Crystals with the wurtzite structure: band gap and lattice parameter a

We calculate the band gap and lattice parameter a of 8 crystals with the wurtzite structure with MS2, using VASP, and collect the results in the table below. We take the mean atomic mass from the formula, not from the calculations.

```
crystal	band gap (eV)	a (Å)	mean atomic mass (u)
CdS	1.5	4.1630	72
CdTe	1.0	4.5998	120
BeO	8.2	2.6867	13
CdO	0.0	3.6657	64
BiSb	0.0	5.2879	165
MgSe	3.4	4.2135	52
SiGe	0.8	3.9132	50
CdSe	1.0	4.3351	96
```

BiSb shows the largest lattice parameter a in the table, at 5.2879 Å, while BeO has the smallest, at 2.6867 Å. Crystals with a larger lattice parameter a mostly have a higher mean atomic mass as well. Compare MgSe with CdS: MgSe has the larger lattice parameter a, 4.2135 Å against 4.1630 Å, while its mean atomic mass of 52 u is lower than the 72 u of CdS.